Crystals of two elements: volume per atom and Drude plasma energy

This covers 11 crystals of two elements. The volume per atom and Drude plasma energy in the table were all obtained from BEEF-vdW calculations in VASP.

```
crystal               volume per atom (Å³)  Drude plasma energy (eV)
Ti2N (CdI2 type)                      12.5                      3.83
Zr2N (CdI2 type)                      16.5                      3.88
Hf2N (CdI2 type)                      15.6                      4.05
Nb2Ru (I4/mmm)                        16.8                      5.45
VRe (CsCl type)                       14.0                      5.48
CuPt2 (I4/mmm)                        14.8                      6.27
Cu2Rh (CdI2 type)                     13.2                      6.47
Pd3Pt (Cu3Au type)                    15.7                      6.53
In2Rh (antifluorite)                  22.3                      6.77
VW (CsCl type)                        14.7                      7.57
VMo (CsCl type)                       14.5                      7.69
```

As far as this table goes, the volume per atom doesn't follow the Drude plasma energy in any consistent way.